**Mean nearest-neighbour distance and minimum direct gap of crystals that contain aluminium, a worked exercise**

We begin with a table of 15 crystals that contain aluminium, giving the mean nearest-neighbour distance and minimum direct gap of each as calculated with PBE in the program Quantum ESPRESSO 7.5.

| crystal | structure | mean nearest-neighbour distance (Å) | minimum direct gap (eV) |
|---|---|---|---|
| LiAlF4 | R-3m | 1.964 | 6.7 |
| LiAlO2 | R3m | 1.896 | 5.4 |
| YAlO3 | P6_3/mmc | 1.949 | 3.9 |
| ScAlIn2O6 | P-6m2 | 2.021 | 2.4 |
| Al2GaAsN2 | P2_1 | 2.024 | 2.0 |
| AlGaCu2O4 | P-3m1 | 1.900 | 2.0 |
| Al2AsP | P3m1 | 2.412 | 1.8 |
| LuScAl2O6 | Fm-3m | 1.979 | 1.8 |
| Al3InN4 | P3m1 | 1.926 | 1.3 |
| AlGaInN3 | Imm2 | 2.088 | 1.1 |
| Sc2AlInN4 | Pmmm | 2.169 | 0.9 |
| AlGa2B2P5 | R3m | 2.148 | 0.7 |
| Al2Ga3As5 | I-4m2 | 2.485 | 0.7 |
| AlGaCu2Se4 | I-4 | 2.437 | 0.4 |
| InAlSb2 | P3m1 | 2.740 | 0.2 |

Looking down the mean nearest-neighbour distance column, the values run from 1.896 Å for LiAlO2 up to 2.740 Å for InAlSb2. Crystals with a larger minimum direct gap tend, on the whole, to have a smaller mean nearest-neighbour distance. Compare ScAlIn2O6 with Al3InN4. The minimum direct gap of ScAlIn2O6 is larger (2.4 eV against 1.3 eV), while its mean nearest-neighbour distance is larger (2.021 Å against 1.926 Å).